Here we look at 6 crystals of space group R3m that contain selenium. For each one, vdW-DF-C09 calculations in SIESTA 5.4.2 gave the effective hole mass, mean nearest-neighbour distance and band gap shown in the table.

| crystal | hole mass (mₑ) | mean nearest-neighbour distance (Å) | band gap (eV) |
|---|---|---|---|
| GeBi2Te2Se2 | 1.04 | 2.941 | 0.423 |
| LiSbSeO | 0.63 | 2.497 | 1.341 |
| Mg4SnTeSe4 | 0.63 | 2.804 | 0.628 |
| Cd5SeS4 | 0.32 | 2.543 | 0.781 |
| Al2TeSe | 0.31 | 2.572 | 0.998 |
| InBiTeSe2 | 0.30 | 2.899 | 0.315 |

In most cases a crystal with a larger mean nearest-neighbour distance than another has a smaller band gap. An exception is GeBi2Te2Se2: its mean nearest-neighbour distance is larger than that of InBiTeSe2 (2.941 Å against 2.899 Å), yet its band gap is larger (0.423 eV against 0.315 eV).